Calculations with PBE in VASP supply the maximum shift of a host atom and maximum gap near the Fermi level of the 17 point defects in crystals that contain oxygen gathered in the following table.

| crystal | crystal structure | defect | max. shift of a host atom (Å) | max. gap near the Fermi level (eV) |
|---|---|---|---|---|
| Al3GaO6 | Cm | Al vacancy (site 2 of 3), cell of 29 atoms | 0.368 | 3.486 |
| In2CdO4 | spinel | H interstitial, cell of 29 atoms | 0.422 | 0.723 |
| ZnAl4CdO8 | F-43m | Li interstitial, cell of 29 atoms | 0.960 | 2.924 |
| Y2O3 | R-3c | O vacancy, cell of 29 atoms | 0.093 | 2.733 |
| AlGa2InO6 | Cm | In-on-Ga antisite (4-fold site), cell of 30 atoms | 0.198 | 1.997 |
| ZrHfGe2O8 | I-4 | Hf interstitial, cell of 25 atoms | 0.973 | 1.205 |
| MgZnO2 | P3m1 | O vacancy (site 6 of 6), cell of 35 atoms | 0.181 | 1.340 |
| LuVO4 | I4_1/a | V vacancy, cell of 23 atoms | 0.285 | 1.154 |
| TaNbO5 | Pmm2 | Cu interstitial, cell of 29 atoms | 0.399 | 0.567 |
| ScIn3O6 | R3 | Sc interstitial, cell of 31 atoms | 0.748 | 0.727 |
| TaInO4 | P2/c | In interstitial, cell of 25 atoms | 0.612 | 1.862 |
| ScTaPb2O6 | Amm2 | Sc interstitial, cell of 31 atoms | 2.586 | 1.013 |
| La3YO6 | P3m1 | O vacancy (site 5 of 6), cell of 29 atoms | 0.114 | 2.876 |
| Zr2SiGeO8 | Cmm2 | O vacancy (site 4 of 4), cell of 23 atoms | 0.746 | 2.525 |
| MgZnSiO4 | Imma | Si-on-Zn antisite, cell of 28 atoms | 2.203 | 1.664 |
| Mg2PbS3O12 | P6_3/m | Mg vacancy, cell of 35 atoms | 0.930 | 4.126 |
| Ta2O5 | Cmmm | O vacancy (site 3 of 3), cell of 27 atoms | 0.214 | 1.109 |

No clear connection between the maximum shift of a host atom and the maximum gap near the Fermi level appears in these data. Splitting the table, the 3 crystals that contain aluminium average 2.802 eV in maximum gap near the Fermi level, and the rest 1.687 eV.